Calculated maximum shift of a host atom, outward shift of the neighbours and maximum gap near the Fermi level of point defects in crystals that contain gallium

This exercise uses calculated data for 7 point defects in crystals that contain gallium. The table gives maximum shift of a host atom, outward shift of the neighbours and maximum gap near the Fermi level, obtained with r2SCAN in VASP.

```
crystal	crystal structure	defect	max. shift of a host atom (Å)	mean outward shift of neighbours (Å)	max. gap near the Fermi level (eV)
GaPbBO4	Pnma	B vacancy, cell of 27 atoms	0.451	0.3	2.1
Al2Ga2InN5	R3m	In-on-Al antisite (site 2 of 2), cell of 30 atoms	0.204	0.2	1.3
Mg2Al3GaO8	Cm	Mg vacancy (site 2 of 2), cell of 27 atoms	0.188	0.2	3.3
GaInO3	R3c	Ga-on-In antisite, cell of 40 atoms	0.163	-0.1	2.3
AlGa5Sb2As4	Cm	Ga vacancy (site 4 of 5), cell of 23 atoms	0.111	-0.1	0.6
Al2Ga4As3P3	Pm	Ga-on-As antisite (site 2 of 3), cell of 24 atoms	0.053	0.0	0.5
Al4Ga2As3P3	Pm	Ga-on-Al antisite (site 1 of 4), cell of 24 atoms	0.008	0.0	1.6
```

There is a general trend between the outward shift of the neighbours and the maximum shift of a host atom. It is not strict, but a larger outward shift of the neighbours mostly means a larger maximum shift of a host atom. An example against the trend is the Ga-on-As antisite in Al2Ga4As3P3 compared with the Ga-on-In antisite in GaInO3. With 0.0 Å against -0.1 Å, the Ga-on-As antisite in Al2Ga4As3P3 has the larger outward shift of the neighbours. Its maximum shift of a host atom, however, is smaller: 0.053 Å against 0.163 Å.